The table below lists the mean nearest-neighbour distance, density, minimum direct gap and effective electron mass of 8 crystals that contain strontium, all calculated with WC in SIESTA.

| crystal | structure | mean nearest-neighbour distance (Å) | density (g/cm³) | minimum direct gap (eV) | electron mass (mₑ) |
|---|---|---|---|---|---|
| BaSr2Ti3O9 | Cmmm | 2.1128 | 5.5 | 2.011 | 0.54 |
| BaSr2Hf3O9 | Cmmm | 2.2162 | 7.9 | 3.825 | 0.46 |
| Sr2ZrHfO6 | Fm-3m | 2.2239 | 6.4 | 3.405 | 0.47 |
| BaSr2Zr3O9 | Cmmm | 2.2308 | 5.7 | 3.429 | 0.48 |
| BaSrZr2O6 | Fm-3m | 2.2541 | 5.8 | 3.133 | 0.47 |
| Sr2CaSe3 | P-3m1 | 3.0299 | 4.4 | 2.928 | 0.36 |
| SrSe | rock salt | 3.1044 | 4.6 | 2.969 | 0.35 |
| Sr2CaTe3 | P-3m1 | 3.2306 | 4.8 | 2.640 | 0.31 |

The largest mean nearest-neighbour distance we found belongs to Sr2CaTe3, at 3.2306 Å. The smallest belongs to BaSr2Ti3O9, at 2.1128 Å. Crystals with a larger mean nearest-neighbour distance mostly have a smaller effective electron mass. BaSr2Zr3O9 and BaSr2Hf3O9 depart from this pattern. The mean nearest-neighbour distance is larger for BaSr2Zr3O9 (2.2308 Å) than for BaSr2Hf3O9 (2.2162 Å), yet the effective electron mass of BaSr2Zr3O9, at 0.48 mₑ, is larger than the 0.46 mₑ found for BaSr2Hf3O9. In BaSr2Ti3O9 2.1128 Å, BaSr2Zr3O9 2.2308 Å, BaSr2Hf3O9 2.2162 Å, only one element is replaced, each time by the one below it in the same group, yet the mean nearest-neighbour distance shows no steady trend.